So what we're looking at is maximum atomic spin moment and maximum gap near the Fermi level for 12 point defects in crystals that contain lithium, all calculated with PBEsol in SIESTA 5.4.2. Before these calculations, the crystal structures had already been relaxed with PBE.

```
crystal     crystal structure                                                               defect  max. spin moment of an atom (μB)  max. gap near the Fermi level (eV)
Li2TaNbO6                  R3                           Li vacancy (site 2 of 2), cell of 39 atoms                              0.08                               3.303
LiCdPO4                    C2  Tl-doped, +1.6% biaxial strain in the (110) plane, cell of 35 atoms                              0.33                               1.950
Li2ZrMoO6                  R3                                  Mo-on-Zr antisite, cell of 40 atoms                              0.58                               2.096
Li2ZrO3                  C2/c                                           Pb-doped, cell of 36 atoms                              0.35                               2.794
LiF                 rock salt                                         Li vacancy, cell of 53 atoms                              0.09                               8.554
Li2V3MnO8                 R3m                           Li vacancy (6-fold site), cell of 27 atoms                              4.21                               0.212
LiBiF6                    R-3                                           Hf-doped, cell of 32 atoms                              0.14                               5.021
Li16Nb2N8O                R-3             Li vacancy (next to 5 Li, 3 N and 1 O), cell of 26 atoms                              0.16                               3.344
Li4SiO4                   P-1                           Li vacancy (site 1 of 4), cell of 53 atoms                              0.16                               4.689
LiMgH3                    R3c                                  Li-on-Mg antisite, cell of 70 atoms                              0.09                               3.711
LiTaO3                    R3c                                  Li-on-Ta antisite, cell of 40 atoms                              0.92                               2.855
Li2PdO2                  Immm                                                                10% N                              0.47                               0.406
```

The maximum atomic spin moment spans from 0.08 μB for the Li vacancy in Li2TaNbO6 up to 4.21 μB for the Li vacancy in Li2V3MnO8. A crystal with a larger maximum atomic spin moment here usually has a smaller maximum gap near the Fermi level, though it isn't a strict rule. Not every crystal fits, though. Hf-doped LiBiF6 has a maximum atomic spin moment of 0.14 μB against 0.08 μB for the Li vacancy in Li2TaNbO6, but its maximum gap near the Fermi level, at 5.021 eV, is larger than the 3.303 eV of the Li vacancy in Li2TaNbO6.